The following data cover 11 crystals that contain arsenic. Their elastic constant C11, formation energy and minimum direct gap were calculated with SCAN, using VASP.

```
crystal      structure  C11 (GPa)  formation energy (eV/atom)  minimum direct gap (eV)
NaLi2As        Heusler       65.8                       -0.70                     2.35
Al4As3P          P-43m      118.6                       -0.63                     1.65
AlAs       zinc blende      119.6                       -0.60                     2.54
AlAs          wurtzite      141.8                       -0.59                     2.24
Al2GaAsP2        I-4m2      166.1                       -0.59                     1.99
Al2InAsP2        I-4m2      146.7                       -0.55                     2.08
Al4SbAs3         P-43m      108.8                       -0.47                     1.01
Al3SbAs2          P3m1      126.6                       -0.43                     1.09
Al2SbAs          P-4m2      121.7                       -0.37                     0.97
Al2BAsP2         I-4m2      188.2                       -0.34                     1.14
Al4Sb3As         I-42m       93.0                       -0.29                     1.30
```

Within this set of crystals, the elastic constant C11 cannot be read off from the formation energy. The calculations do not indicate whether all the crystals can be prepared, and some have so far existed only on paper.